So what's in the table: 7 films that contain niobium, with surface energy and mean nearest-neighbour distance for each, worked out using MACE-MPA-0 in MACE.

```
crystal        crystal structure    film  surface energy (J/m²)  mean nearest-neighbour distance (Å)
TiNbO4(100)              P-42_1m   4.8 Å                   0.77                                 1.88
Nb2CN(100)                  Imm2   8.9 Å                   2.13                                 2.15
NbMoN2(11-20)           P6_3/mmc   4.3 Å                   2.24                                 2.05
NbMnGe4(100)                C2/m   8.4 Å                   0.79                                 2.61
NbRuO4(100)                 Cmmm  13.0 Å                   0.89                                 1.99
TiNbB2(010)                 Amm2   8.2 Å                   3.14                                 2.07
Ti5NbN6(100)                C2/m   6.4 Å                   1.35                                 2.09
```

Sorting by mean nearest-neighbour distance doesn't put surface energy in any recognisable order here.